Computed work function and density of states near the Fermi level for films with (010) faces

Calculated values of the work function and density of states near the Fermi level for 13 films with (010) faces are summarized below. The calculations used PBE as implemented in CP2K 2026.2. Prior to these calculations, the structures were relaxed with PBEsol.

```
crystal          crystal structure                     film  work function (eV)  DOS within 0.2 eV of the Fermi level (states/eV per atom)
HfTiSi4(010)                  Amm2                    3.6 Å                4.67                                                       1.11
CoNi2PtSi4(010)                  –  12 Å, Co at the surface                4.62                                                       0.44
NiSi(010)                     Pmmn                    8.2 Å                4.97                                                       0.30
Ta2WMo2(010)                  Fmmm                    6.8 Å                4.93                                                       0.96
PtSi(010)                     Pnma                    9.0 Å                4.99                                                       0.36
PtIr3(010)                    Pmmn                    5.8 Å                5.57                                                       1.35
TaNb2N3(010)                    Cm                    7.3 Å                4.24                                                       0.54
ZrTiSi2(010)                Pmc2_1                   15.4 Å                3.81                                                       0.61
TaWSi4(010)                   Cmmm                    8.0 Å                4.35                                                       0.38
ScCu(010)                     Cmcm                   19.8 Å                3.43                                                       0.88
InAgSn(010)                   Amm2                    3.5 Å                4.03                                                       0.62
Pt2Te3Se(010)                   Cm                    4.0 Å                4.14                                                       0.67
WP2(010)                    Cmc2_1                   22.3 Å                4.94                                                       0.28
```

The largest work function in the table belongs to PtIr3(010) (5.57 eV), and the smallest to ScCu(010) (3.43 eV). Sorting the crystals by work function does not bring any clear order into their densities of states near the Fermi level.